### Crystals of space group P4/mmm that contain sulfur: elastic constant C11, bulk modulus and Debye temperature

Below you find the elastic constant C11, bulk modulus and Debye temperature of 6 crystals of space group P4/mmm that contain sulfur. None of these values were measured. They were calculated with PBE in GPAW 26.7.0.

```
crystal  C11 (GPa)  bulk modulus (GPa)  elastic Debye temperature (K)
Pb2TeS       77.58                  44                            194
Sn2TeS       82.07                  45                            236
MgSnS2      103.05                  60                            348
Ge2SeS      119.66                  61                            361
YPbPS       130.73                  70                            297
TiPbSO2     269.81                 117                            409
```

The elastic constant C11 is highest for TiPbSO2. Its value is 269.81 GPa. The elastic constant C11 is lowest for Pb2TeS. Its value is 77.58 GPa. Ranking by bulk modulus and ranking by elastic constant C11 give the same result. There is no exception.